**Crystals of space group Pmc2_1: Debye temperature and formation energy**

This table contains 8 crystals of space group Pmc2_1 together with their Debye temperature and formation energy, each calculated with PBEsol as implemented in the unnamed plane-wave code.

```
crystal,elastic Debye temperature (K),formation energy (eV/atom)
PdIrGe2,341.7,-0.45
Al4RuOs,456.2,-0.51
HfTiPb2N4,262.4,-0.68
CoPtSi2,451.6,-0.72
HfWO5,189.1,-2.49
SrTaNO2,482.1,-2.50
ZrTiO4,341.7,-3.18
HfTiO4,295.1,-3.20
```

Within this table, the formation energy cannot be inferred from the Debye temperature. The two show no clear trend. The highest formation energy in the table is found for PdIrGe2, with -0.45 eV/atom. The lowest formation energy is that of HfTiO4, with -3.20 eV/atom.